### Overview of band gap and mean nearest-neighbour distance in crystals that contain arsenic

Calculated with r2SCAN in VASP 6.6.1, the band gap and mean nearest-neighbour distance of 9 crystals that contain arsenic are collected in the table below.

| crystal | structure | band gap (eV) | mean nearest-neighbour distance (Å) |
|---|---|---|---|
| NbAs | wurtzite | 0.0 | 2.50 |
| ScInAsN | P3m1 | 0.5 | 2.29 |
| Ga7InAs7P | Cm | 0.7 | 2.44 |
| GeSn2As4 | P2_1/m | 0.0 | 2.54 |
| Al4AsN3 | Pm-3m | 1.1 | 2.22 |
| ZnCdSi2As4 | I-4 | 1.3 | 2.41 |
| AlIn7Sb2As6 | Pm | 0.0 | 2.62 |
| NbAs | P6_3/mmc | 0.0 | 2.63 |
| SiAs2O7 | P6_3/m | 4.1 | 1.69 |

Band gap and mean nearest-neighbour distance tend to move in opposite directions here: a larger mean nearest-neighbour distance mostly comes with a smaller band gap. Compared with ScInAsN, Ga7InAs7P has the larger mean nearest-neighbour distance (2.44 Å against 2.29 Å), yet its band gap, at 0.7 eV against 0.5 eV, is larger.